For 11 crystals that contain germanium I ran PBEsol calculations in Quantum ESPRESSO 7.5 to get the volume per atom and density. The values are in the table.

```
crystal     structure  volume per atom (Å³)  density (g/cm³)
LaRu3SiGe       P-6c2                  16.7              9.0
TiW2Si5Ge        I4mm                  13.7              8.4
Ti3TaSi3Ge         Pm                  14.8              6.7
Si2Ge2PbC        Imm2                  20.9              5.6
Y2Ge2O7          C2/c                  13.9              4.7
MgGeO3           C2/c                  10.9              4.4
Ge3P4           P-43m                  19.7              4.1
MgGeAs2          P3m1                  25.2              4.1
Ca2TiGeN4         I-4                  13.7              3.9
SiGeS4            I-4                  22.6              2.8
SiGeO4           P312                  16.6              2.8
```

LaRu3SiGe and SiGeO4 have nearly the same volume per atom (16.7 Å³ and 16.6 Å³), but clearly different densities (9.0 g/cm³ and 2.8 g/cm³). The density does not follow the volume per atom in any obvious way here. Reminder for myself: mean atomic mass (u) divided by volume per atom (Å³), times 1.6605, is the density in g/cm³.

These calculations don't tell me whether all of these crystals can actually be made. Some exist only on paper.